## Results for crystals of four elements: effective hole mass and minimum direct gap

The effective hole mass and minimum direct gap shown here for 8 crystals of four elements come from revTPSS calculations run in VASP 6.6.1. The structures used here come from an earlier relaxation with r2SCAN. The mean atomic mass isn't a calculated result. It follows directly from the formula.

```
crystal      structure  hole mass (mₑ)  minimum direct gap (eV)  mean atomic mass (u)
Cd4Pb2Se3S3       P3m1            0.88                    1.457                 99.76
La2ScAlSe6       Fm-3m            0.40                    0.834                 82.36
Sr2HfPbO6        Fm-3m            1.22                    2.757                 65.69
CaZr2PbO6        I-42m            1.25                    3.362                 52.57
AlFe2BiO6           R3            1.47                    0.865                 44.36
Sc2AlBiO6           R3            2.44                    2.604                 42.19
AlInCu2O4         P2/m            1.11                    1.157                 41.61
Mg2SiH2O5         Imm2            6.62                    4.958                 15.87
```

- The mean atomic mass and the effective hole mass mostly move in opposite directions, so a higher mean atomic mass usually means a smaller effective hole mass.
- Not every pair fits. The mean atomic mass of CaZr2PbO6 is higher than that of AlInCu2O4 (52.57 u against 41.61 u), and still the effective hole mass of CaZr2PbO6 is larger (1.25 mₑ against 1.11 mₑ).
- The largest effective hole mass in the table belongs to Mg2SiH2O5, at 6.62 mₑ, and the smallest effective hole mass belongs to La2ScAlSe6, at 0.40 mₑ.